**Films with (010) faces: surface energy and work function**

We calculated the surface energy and work function of 11 films with (010) faces with PBE, using VASP. The results are listed below.

| crystal | crystal structure | film | surface energy (J/m²) | work function (eV) |
|---|---|---|---|---|
| Zr2HfCN2(010) | Imm2 | 4.6 Å | 1.59 | 2.439 |
| Ba2AlAs(010) | Amm2 | 12.7 Å | 0.61 | 2.840 |
| Sc2Nb2AgAu(010) | Cm | 6.1 Å | 1.40 | 3.636 |
| HfTiSi2(010) | Pmc2_1 | 5.1 Å | 2.32 | 4.115 |
| Ga(010) | Cmce | 7.7 Å | 0.72 | 4.274 |
| Si5GeC2(010) | Cm | 7.1 Å | 0.89 | 4.345 |
| TiNbAl6(010) | C2/m | 9.6 Å | 1.91 | 4.349 |
| NbMo(010) | Cmmm | 4.6 Å | 2.45 | 4.498 |
| W3Mo2(010) | Fmmm | 4.5 Å | 2.95 | 4.549 |
| NbW(010) | Cmmm | 20.5 Å | 2.65 | 4.587 |
| TiPtSi(010) | Pnma | 7.6 Å | 2.23 | 4.633 |

The work function ranges from 2.439 eV for Zr2HfCN2(010) to 4.633 eV for TiPtSi(010). The work function and the surface energy tend to rise together: a larger work function usually comes with a higher surface energy. Ga(010) and Zr2HfCN2(010) run counter to this tendency. The work function of Ga(010) (4.274 eV) exceeds that of Zr2HfCN2(010) (2.439 eV), whereas the surface energy of Ga(010) (0.72 J/m²) is lower than that of Zr2HfCN2(010) (1.59 J/m²). The work function hardly separates Ga(010) (4.274 eV) from TiNbAl6(010) (4.349 eV). Their surface energies, 0.72 J/m² and 1.91 J/m², are clearly apart.